Calculated volume per atom, density and shear modulus for crystals of three elements

Here are 9 crystals of three elements with their volume per atom, density and shear modulus. The values come from BLYP calculations run in VASP 6.6.1.

| crystal | volume per atom (Å³) | density (g/cm³) | shear modulus (GPa) |
|---|---|---|---|
| HfGeO4 (Cmmm) | 11.6 | 7.497 | 107.1 |
| BaTiO3 (cubic perovskite) | 13.6 | 5.707 | 98.9 |
| V2FeMo (Heusler) | 13.6 | 7.754 | 89.9 |
| V2FeW (Heusler) | 13.7 | 10.330 | 92.7 |
| BaTaO3 (cubic perovskite) | 14.6 | 8.332 | 87.3 |
| BaZrO3 (cubic perovskite) | 15.7 | 5.856 | 87.4 |
| LiZnP (half-Heusler) | 16.7 | 3.415 | 44.5 |
| TiNbAl2 (P4/mmm) | 17.1 | 4.717 | 56.1 |
| LiZnAs (half-Heusler) | 18.8 | 4.336 | 34.8 |

Of all the crystals here, LiZnAs has the lowest shear modulus, 34.8 GPa, and HfGeO4 the highest, 107.1 GPa. Shear modulus and volume per atom tend to move in opposite directions here. The crystals with a higher shear modulus mostly show a smaller volume per atom. V2FeW and V2FeMo go against this. V2FeW has the higher shear modulus of the two (92.7 GPa against 89.9 GPa), yet its volume per atom is larger: 13.7 Å³ against 13.6 Å³. For the 4 crystals that contain oxygen, the shear modulus averages 95.2 GPa. The others average 63.6 GPa.